The table lists the distance to the site's neighbours and change in volume per atom of 8 point defects in crystals that contain arsenic, calculated with PBE in VASP.

| crystal | crystal structure | defect | mean distance to neighbours (Å) | change in volume (%) |
|---|---|---|---|---|
| Ga2In3As2P3 | R3m | Cd-doped, cell of 30 atoms | 2.58 | -0.309 |
| Al5GaAs6 | Cm | 6.67% Pb | 2.78 | 2.352 |
| GaIn5As6 | Pm | Zn-doped, cell of 24 atoms | 2.50 | -2.178 |
| TiAs | P6_3/mmc | Hf-doped, cell of 32 atoms | 2.66 | 1.026 |
| AlAs | zinc blende | Be-doped, cell of 32 atoms | 2.30 | -1.713 |
| In2AsP | Cm | 16.7% Sn | 2.67 | 2.535 |
| In5Sb4As | R3m | 8.33% Te | 2.98 | 1.241 |
| GaInSbAs | P3m1 | Sn-doped, cell of 36 atoms | 2.71 | -0.053 |

The change in volume per atom ranges from -2.178 % for Zn-doped GaIn5As6 to 2.535 % for In2AsP with 16.7% Sn. In most of the table, where the change in volume per atom is larger, the distance to the site's neighbours is larger as well. Compare In2AsP with 16.7% Sn (change in volume per atom 2.535 %, distance to the site's neighbours 2.67 Å) with In5Sb4As with 8.33% Te (change in volume per atom 1.241 %, distance to the site's neighbours 2.98 Å). The change in volume per atom is larger for In2AsP with 16.7% Sn, but the distance to the site's neighbours is smaller, contrary to the tendency.